The effective electron mass and minimum direct gap of 9 crystals that contain aluminium are tabulated below. I obtained them from calculations with mBJ, carried out in VASP. The crystal structures were relaxed beforehand with PBE. The column with the mean atomic mass comes from the formula alone.

\begin{tabular}{lrrrr}
\hline
crystal & structure & mean atomic mass (u) & electron mass (mₑ) & minimum direct gap (eV) \\
\hline
AlIn5P6 & Pm & 65.6 & 0.13 & 1.7 \\
AlGaCu2O4 & C2/m & 36.0 & 0.62 & 1.7 \\
AlGa2As2P & Imm2 & 57.9 & 0.13 & 2.0 \\
Al3InP4 & R3m & 40.0 & 0.39 & 2.6 \\
ScAl2InN4 & Pm & 33.7 & 0.33 & 3.1 \\
SrZrAl2O6 & I-42m & 32.9 & 1.50 & 3.8 \\
AlGaBN3 & P3m1 & 24.9 & 0.33 & 4.1 \\
Al2SiGeO7 & Cm & 24.2 & 0.54 & 5.3 \\
AlF3 & R-3c & 21.0 & 0.62 & 11.2 \\
\hline
\end{tabular}

I see a tendency for the minimum direct gap to run against the mean atomic mass: where the mean atomic mass is higher, the minimum direct gap is mostly smaller. I find that AlGa2As2P and AlGaCu2O4 break the tendency. AlGa2As2P has the higher mean atomic mass (57.9 u to 36.0 u), while its minimum direct gap, 2.0 eV, is larger than that of AlGaCu2O4, 1.7 eV. Averaged over the 3 crystals that contain phosphorus, the minimum direct gap is 2.1 eV, against 4.9 eV for the rest.